We calculated the densities of 11 crystals that contain lithium with r2SCAN, using VASP, and collected the results in the table. The formula alone determines the mean atomic mass, so that column is not a result of the calculations.

| crystal | structure | density (g/cm³) | mean atomic mass (u) |
|---|---|---|---|
| Li3GaPbTe4 | P-43m | 4.80 | 89.8 |
| BaLiCuO2 | P-4m2 | 4.92 | 48.0 |
| CaLiGa | P-6m2 | 2.78 | 38.9 |
| LiLaTi2O6 | I-42m | 4.96 | 33.8 |
| SrLi2Si2 | I4/mmm | 2.45 | 31.5 |
| Na3Li2ReO6 | C2 | 4.76 | 30.4 |
| Li2ZrO3 | C2/c | 4.21 | 25.5 |
| LiCl | zinc blende | 1.73 | 21.2 |
| CaLi2 | cubic Laves | 1.04 | 18.0 |
| LiAlO2 | P6_3/mmc | 2.82 | 16.5 |
| Li2O | Pn-3m | 1.39 | 10.0 |

Among these crystals, CaLi2 has the lowest density (1.04 g/cm³) and LiLaTi2O6 the highest (4.96 g/cm³). In most cases a crystal with a higher density than another also has a higher mean atomic mass. Not every pair follows this. For Na3Li2ReO6 and CaLiGa the density is 4.76 g/cm³ and 2.78 g/cm³, and the mean atomic mass is 30.4 u and 38.9 u, so Na3Li2ReO6 has the higher density but the lower mean atomic mass. CaLiGa has heavier atoms, yet it is less dense than Na3Li2ReO6. The reason is that its atoms take up more room, 23.21 Å³ against 10.62 Å³ per atom, and density is mean atomic mass over volume per atom. A similar density does not mean a similar mean atomic mass. Li3GaPbTe4 and Na3Li2ReO6 have a density of 4.80 g/cm³ and 4.76 g/cm³, but a mean atomic mass of 89.8 u and 30.4 u.